### Crystals that contain carbon: volume per atom and density

Below are the volume per atom and density of 16 crystals that contain carbon. We calculated them with PBE, using VASP 6.6.1. Bear in mind that the mean atomic mass is not a computed value. The formula fixes it.

```
crystal,structure,volume per atom (Å³),mean atomic mass (u),density (g/cm³)
C3N,P6_3/mmc,6.12,13,3.39
Si5C19,P3m1,7.89,15,3.23
AlC2,I4/mcm,9.86,17,2.86
SiC,P3_221,10.44,20,3.19
As2CO3,P-3m1,10.54,35,5.51
Al3C2,P-4m2,10.77,21,3.24
Pt2C3,P-3m1,10.83,85,13.07
Si2C3,P-3m1,12.77,18,2.40
Ti2C,Fd-3m,13.42,36,4.44
SbC2,fluorite,13.54,49,5.96
Si4C,Im-3m,13.71,25,3.01
AlMo3C,P-4m2,14.38,65,7.55
Si4C,F-43m,16.74,25,2.47
Mg3ZnC,Pm-3m,17.06,30,2.93
Zr3C2,P4/mmm,20.74,60,4.77
Ag2GeSe4C,I222,22.52,77,5.68
```

Ag2GeSe4C has the largest volume per atom in the table, at 22.52 Å³. C3N has the smallest volume per atom, at 6.12 Å³. Crystals with a higher mean atomic mass tend to have a larger volume per atom as well. The rule is not strict. Compare Pt2C3 and Mg3ZnC. Pt2C3 has the higher mean atomic mass, 85 u against 30 u. But its volume per atom, 10.83 Å³, is smaller than the 17.06 Å³ of Mg3ZnC. The same happens with Ti2C and Si4C (F-43m). Of the two, Ti2C has the higher mean atomic mass: 36 u as against 25 u. But the volume per atom of Ti2C is smaller than that of Si4C (F-43m), at 13.42 Å³ as against 16.74 Å³.